**Crystals of space group Cm that contain tin: volume per atom and density**

Here are calculated volume per atom and density for 15 crystals of space group Cm that contain tin. The calculations were done with r2SCAN in VASP 6.6.1. I took the mean atomic mass straight from the formula, not from the calculations.

```
crystal,mean atomic mass (u),volume per atom (Å³),density (g/cm³)
Ti2SnPb3O9,65.3,13.0,8.348
Ge7Sn3Pb2,106.6,28.7,6.161
Cu4GeSnTe6,100.9,27.8,6.038
Sn2Sb2Te4Se,118.9,33.4,5.915
GeSnTeSe,99.5,28.4,5.824
CdCu2SnTeSe3,90.3,25.9,5.782
Si2Ge2SnPb,87.9,26.3,5.554
GeSn,95.7,29.0,5.482
In2CdSnAs3P,89.6,27.7,5.368
Si3GeSn3,73.3,26.3,4.633
Sc2GeSnO7,35.7,13.4,4.420
Si4GeSn3,67.6,25.6,4.388
Si5Ge3Sn2,59.6,23.4,4.232
Si3GeSnC,47.9,18.9,4.206
Si8GeSn3,54.5,25.3,3.572
```

Density ranges from 3.572 g/cm³ for Si8GeSn3 up to 8.348 g/cm³ for Ti2SnPb3O9. As a rule, the higher the density, the higher the mean atomic mass, although the trend is not strict. Ti2SnPb3O9 does not fit the trend. Compared with GeSn, its density is higher (8.348 g/cm³ against 5.482 g/cm³), while its mean atomic mass is lower (65.3 u against 95.7 u). I would have expected GeSn to be denser than Ti2SnPb3O9, given its heavier atoms. Its volume per atom is larger, though (29.0 Å³ against 13.0 Å³), and with density equal to mean atomic mass over volume per atom, that explains the result. Mean density: 6.688 g/cm³ for the 3 crystals that contain lead, 4.988 g/cm³ for all others.